## Calculated effective electron mass and volume per atom for crystals of space group P3m1

For 9 crystals of space group P3m1, the effective electron mass and volume per atom were computed at the PBEsol level with GPAW 26.7.0. The table gives the results.

| crystal | electron mass (mₑ) | volume per atom (Å³) |
|---|---|---|
| AlInAs2 | 0.049 | 25.4 |
| MgZn2Cd3Te6 | 0.080 | 31.7 |
| MgCd2Te3 | 0.090 | 33.7 |
| Zn3Te2S | 0.109 | 24.8 |
| Zn5CdS6 | 0.163 | 20.1 |
| SiGe | 0.272 | 21.4 |
| MgZnPbS3 | 0.277 | 19.4 |
| TiSi5C6 | 0.521 | 10.8 |
| CuAgB2H8 | 0.611 | 8.9 |

The table shows a tendency for the volume per atom to drop as the effective electron mass rises. Compare MgCd2Te3 and AlInAs2: the effective electron mass is 0.090 mₑ for MgCd2Te3 and 0.049 mₑ for AlInAs2, while the volume per atom is 33.7 Å³ and 25.4 Å³. Against the tendency, the volume per atom of MgCd2Te3 is larger. At the top of the effective electron mass range stands CuAgB2H8 with 0.611 mₑ. At the bottom stands AlInAs2 with 0.049 mₑ.